# Density of states near the Fermi level and maximum zone-centre phonon frequency without LO shift of crystals that contain iridium

For 11 crystals that contain iridium, the table gives density of states near the Fermi level and maximum zone-centre phonon frequency without LO shift. The values come from HSE06 calculations that I run in the unnamed plane-wave code.

| crystal | structure | DOS within 0.2 eV of the Fermi level (states/eV per atom) | max. phonon at Γ, no LO shift (cm⁻¹) |
|---|---|---|---|
| Al3Ir2 | P-3m1 | 0.43 | 373 |
| AlNiCuIr | Pmmm | 0.30 | 366 |
| IrRuO4 | Cmmm | 0.32 | 737 |
| Al2Ir | P-62m | 0.18 | 445 |
| IrO2 | rutile | 0.37 | 770 |
| NiIrSi2 | Pmc2_1 | 0.22 | 455 |
| NbAl5Ir2 | I4/mmm | 0.06 | 395 |
| Al4CoNi2Ir | Pmmm | 0.23 | 441 |
| Ta3Ir | Pm-3n | 0.21 | 286 |
| Ti5Ir3 | P4/mmm | 0.28 | 365 |
| Ta6RhIr | Pm-3 | 0.28 | 284 |

In this table, the density of states near the Fermi level does not follow the maximum zone-centre phonon frequency without LO shift in any clear way. Al3Ir2 has the highest density of states near the Fermi level in the table, 0.43 states/eV per atom, and NbAl5Ir2 the lowest, 0.06 states/eV per atom.